**Band gaps of crystals that contain tellurium**

The table holds 13 crystals that contain tellurium. It lists their band gaps. GPAW was used to compute these with revPBE. Before these calculations, the structures had been relaxed with PBEsol. Mean atomic mass is taken from the formula. It is not part of the computed results.

```
crystal        structure  band gap (eV)  mean atomic mass (u)
Mg3TeSeS            P3m1          1.594                    52
Zn3TeSeS            P3m1          0.456                    72
Zn2TeS               R3m          0.471                    73
Mg3Zn3Te5Se         P31m          1.228                    82
ZnTe         zinc blende          1.472                    96
MgZnCdTe3         P6_3mc          1.167                    97
CrCdTe2              R3m          0.000                   105
Mg2HgTe3           I-4m2          1.161                   105
Cd2TeSe             P3m1          0.377                   108
Sn3Te2Se          I4/mmm          0.000                   115
LiTaNbAgTe6           Cm          0.000                   115
MnIn2PbTe4         I-42m          0.000                   125
Cd2HgTe2Se          P3m1          0.000                   127
```

Crystals with a larger band gap mostly have a lower mean atomic mass. This is a tendency, not a strict rule. ZnTe and Zn3TeSeS go against this tendency. ZnTe has the larger band gap, 1.472 eV against 0.456 eV. Yet its mean atomic mass is higher, 96 u against 72 u.